Computed with PBEsol (GPAW 26.7.0): volume per atom, band gap and density for 12 crystals of space group C2/c.

| crystal | volume per atom (Å³) | band gap (eV) | density (g/cm³) |
|---|---|---|---|
| TiTaWC3 | 10.3 | 0.000 | 11.998 |
| LiAgPtH2 | 10.7 | 0.000 | 9.676 |
| TiGe2O6 | 13.0 | 3.167 | 4.095 |
| TiSiGe | 14.7 | 0.000 | 5.604 |
| MgZn2 | 16.1 | 0.000 | 5.330 |
| Al2Ga | 16.7 | 0.000 | 4.101 |
| InCuO | 17.7 | 0.000 | 6.066 |
| NaNiS2 | 17.9 | 0.000 | 3.373 |
| AgS | 19.0 | 0.000 | 6.108 |
| SiGe | 21.4 | 0.430 | 3.900 |
| PdSb2 | 24.6 | 0.000 | 7.889 |
| Pb3TeSe2 | 29.9 | 0.246 | 8.393 |

The band gap says little about the volume per atom here. Mean volume per atom: 12.7 Å³ for the 3 crystals that contain titanium, 19.3 Å³ for the others.